The table lists the formation energy, density and mean nearest-neighbour distance of 17 crystals that contain niobium, which we calculate with r2SCAN+D3(BJ) in VASP. The mean atomic mass does not come from the calculations: it follows from the formula.

```
crystal            formation energy (eV/atom)  density (g/cm³)  mean nearest-neighbour distance (Å)  mean atomic mass (u)
NbAlF8 (Amm2)                         -3.4249              3.5                                1.763                    27
Zr3NbSe8 (Pmm2)                       -1.2714              5.6                                2.666                    83
TaNbW2S8 (Cm)                         -1.1155              6.7                                2.418                    75
NbMo3S8 (Pmm2)                        -1.0996              4.9                                2.410                    53
NbMo3S8 (P-6m2)                       -1.0950              4.8                                2.417                    53
NbMo3SeS7 (Pm)                        -1.0666              5.1                                2.419                    57
NbW3SeS7 (Cm)                         -1.0062              7.1                                2.418                    79
Nb2WMoSe4S4 (Pm)                      -0.9741              6.3                                2.458                    76
NbTeS (R3m)                           -0.8787              6.0                                2.580                    84
NbW3Se4S4 (Pm)                        -0.8735              7.7                                2.450                    91
NbMoSe4 (P-6m2)                       -0.8541              6.6                                2.561                    84
NbPtS4 (P2/m)                         -0.7351              5.9                                2.420                    69
Hf2TaNbTe8 (C2/m)                     -0.6872              8.0                                2.819                   138
HfNb2Te6 (P-31m)                      -0.6355              7.5                                2.815                   126
NbSbS4 (Cm)                           -0.6281              4.3                                2.484                    57
NbRhTe2Se2 (Pm)                       -0.6214              7.0                                2.578                   101
NbSbC2 (P6_3mc)                        0.6222              5.4                                2.097                    60
```

- In most cases, a higher mean atomic mass goes with a larger mean nearest-neighbour distance.
- The tendency does not hold for NbW3SeS7 and NbSbS4. Although NbW3SeS7 has the higher mean atomic mass of the two, 79 u against 57 u, its mean nearest-neighbour distance of 2.418 Å is smaller than the 2.484 Å of NbSbS4.
- A second exception involves NbW3Se4S4 and Zr3NbSe8: NbW3Se4S4 has the higher mean atomic mass (91 u against 83 u), yet its mean nearest-neighbour distance is smaller than that of Zr3NbSe8 (2.450 Å against 2.666 Å).
- The mean nearest-neighbour distance is largest for Hf2TaNbTe8, at 2.819 Å, and smallest for NbAlF8, at 1.763 Å.